The following table holds calculated bulk modulus and elastic constant C11 for 14 crystals of space group P4/mmm that contain gold. MACE was used with MACE-MPA-0 for all of them.

```json
[
  {"crystal": "KNaAu2", "bulk modulus (GPa)": 19.8, "C11 (GPa)": 22.1},
  {"crystal": "Cs2GaAuI6", "bulk modulus (GPa)": 17.3, "C11 (GPa)": 34.6},
  {"crystal": "Cs2AlAuI6", "bulk modulus (GPa)": 18.5, "C11 (GPa)": 38.3},
  {"crystal": "Cs2InAuI6", "bulk modulus (GPa)": 18.0, "C11 (GPa)": 39.2},
  {"crystal": "Cs2AuBiI6", "bulk modulus (GPa)": 15.0, "C11 (GPa)": 43.5},
  {"crystal": "Cs2AuPI6", "bulk modulus (GPa)": 17.3, "C11 (GPa)": 51.0},
  {"crystal": "GaAuTeSe", "bulk modulus (GPa)": 66.2, "C11 (GPa)": 100.9},
  {"crystal": "GaAu5P", "bulk modulus (GPa)": 92.4, "C11 (GPa)": 106.7},
  {"crystal": "Mg2NiAu", "bulk modulus (GPa)": 81.3, "C11 (GPa)": 135.7},
  {"crystal": "AgAu", "bulk modulus (GPa)": 103.1, "C11 (GPa)": 145.1},
  {"crystal": "AuPd2Sn", "bulk modulus (GPa)": 124.5, "C11 (GPa)": 164.5},
  {"crystal": "Au6PdPt", "bulk modulus (GPa)": 149.4, "C11 (GPa)": 175.8},
  {"crystal": "Fe6AuPt", "bulk modulus (GPa)": 159.6, "C11 (GPa)": 194.5},
  {"crystal": "FeAuIr6", "bulk modulus (GPa)": 305.4, "C11 (GPa)": 451.5}
]
```

The highest elastic constant C11 in the table belongs to FeAuIr6, at 451.5 GPa. The lowest belongs to KNaAu2, at 22.1 GPa. As a rule, a higher bulk modulus goes with a higher elastic constant C11 in this table. Not every pair follows the trend. For KNaAu2, the bulk modulus is 19.8 GPa and the elastic constant C11 is 22.1 GPa. For Cs2AuBiI6, they are 15.0 GPa and 43.5 GPa. So KNaAu2 has the higher bulk modulus but the lower elastic constant C11. Compare Cs2AlAuI6 with Cs2AuPI6. The bulk modulus is 18.5 GPa for Cs2AlAuI6 and 17.3 GPa for Cs2AuPI6. Cs2AlAuI6 thus has the higher bulk modulus. Its elastic constant C11 is nevertheless lower, with 38.3 GPa versus 51.0 GPa. This is another exception.